**Young's modulus, lattice parameter c and Poisson's ratio of crystals of space group R-3c**

For 6 crystals of space group R-3c, the Young's modulus, lattice parameter c and Poisson's ratio given here were calculated with SevenNet-l3i5+D3(BJ), using SevenNet.

```
crystal  Young's modulus (GPa)   c (Å)  Poisson's ratio
LuScO3                     111  14.318           0.3649
LiAsO3                      60  14.376           0.2721
CdGeO3                     174  13.006           0.3492
Ca4PdS6                     64  13.333           0.3140
NaBiO3                     104  14.014           0.3319
TaCuO3                     148  14.225           0.3880
```

Crystals with a higher Poisson's ratio mostly also have a higher Young's modulus. LuScO3 goes against this trend. Its Poisson's ratio is higher than that of CdGeO3, 0.3649 against 0.3492. Yet its Young's modulus is lower, 111 GPa against 174 GPa. The Poisson's ratio ranges from 0.2721 for LiAsO3 to 0.3880 for TaCuO3.